Table of band gaps for crystals of space group I-42m that contain oxygen

The following table collects the calculated band gaps of 10 crystals of space group I-42m that contain oxygen. The calculations were carried out in GPAW at the HSE06@PBE level. Structural relaxation preceded the calculations and was carried out with PBE. The mean atomic mass given in the table is not a result of the calculations but follows directly from the chemical formula. The calculations do not show which of these crystals can actually be prepared. Some have been described only theoretically.

```json
[
  {"crystal": "YAl2BiO6", "band gap (eV)": 3.893, "mean atomic mass (u)": 44.8},
  {"crystal": "Cs3NbO8", "band gap (eV)": 5.098, "mean atomic mass (u)": 51.6},
  {"crystal": "LuYGa2O6", "band gap (eV)": 5.421, "mean atomic mass (u)": 49.9},
  {"crystal": "SrCaZr2O6", "band gap (eV)": 5.665, "mean atomic mass (u)": 40.6},
  {"crystal": "RbZr2InO6", "band gap (eV)": 3.129, "mean atomic mass (u)": 47.9},
  {"crystal": "BaHf2PbO6", "band gap (eV)": 4.625, "mean atomic mass (u)": 79.8},
  {"crystal": "NaLaPb2O6", "band gap (eV)": 0.574, "mean atomic mass (u)": 67.2},
  {"crystal": "Ba6SiGeO10", "band gap (eV)": 4.760, "mean atomic mass (u)": 60.3},
  {"crystal": "Be3CdO4", "band gap (eV)": 4.596, "mean atomic mass (u)": 25.4},
  {"crystal": "BaZr2SnO6", "band gap (eV)": 3.916, "mean atomic mass (u)": 53.4}
]
```

No systematic dependence of the mean atomic mass on the band gap can be discerned among the crystals listed. A similar band gap does not imply a similar mean atomic mass. For BaHf2PbO6 and Be3CdO4 the band gap is 4.625 eV and 4.596 eV, while the mean atomic mass is 79.8 u and 25.4 u.